# Calculated Fermi velocity and density of crystals of two elements

Listed below are the Fermi velocity and density of 9 crystals of two elements, as calculated in SIESTA with PW91.

| crystal | structure | mean Fermi velocity (×10⁵ m/s) | density (g/cm³) |
|---|---|---|---|
| InCu | P4/mmm | 11.0 | 8.237 |
| BaAu2 | P6/mmm | 6.4 | 10.304 |
| IrRu2 | CdI2 type | 5.7 | 15.508 |
| MoC | rock salt | 5.7 | 8.530 |
| ScCu2 | I4/mmm | 5.1 | 6.410 |
| NiW | P4/mmm | 3.8 | 14.980 |
| FeCo3 | Cu3Au type | 3.2 | 8.667 |
| V3Ga | Cmmm | 2.8 | 6.619 |
| Hf2V | P-6m2 | 2.7 | 11.571 |

The density ranges from 6.410 g/cm³ for ScCu2 to 15.508 g/cm³ for IrRu2. No clear connection between the density and the Fermi velocity can be discerned in these data.